The volume per atom and formation energy of 9 crystals of space group Imm2 were computed at the PBEsol level with CP2K 2026.2. The table below gives the results. The mean atomic mass in the table was not a calculated result but followed from the formula.

```
crystal    volume per atom (Å³)  mean atomic mass (u)  formation energy (eV/atom)
SrCaRu2O6                  11.8                  42.6                       −1.88
BaSrZr2O6                  14.4                  50.3                       −3.38
SrCaNb2O6                  12.8                  41.0                       −2.90
Ga2B3PN4                    9.2                  25.9                       −0.52
TaVN2                       9.6                  65.0                       −1.45
AlIn2As2P                  25.8                  72.9                       −0.29
SiGe3O8                     9.3                  31.2                       −1.89
ZnHg2Te3                   33.0                 141.6                       −0.35
CrWMo2O12                  13.8                  38.7                       −1.86
```

- Where the mean atomic mass was higher, the volume per atom was usually larger too.
- TaVN2 (mean atomic mass 65.0 u, volume per atom 9.6 Å³) and CrWMo2O12 (mean atomic mass 38.7 u, volume per atom 13.8 Å³) did not fit: the crystal with the higher mean atomic mass had the smaller volume per atom.
- The largest volume per atom in the table belonged to ZnHg2Te3 (33.0 Å³), the smallest to Ga2B3PN4 (9.2 Å³).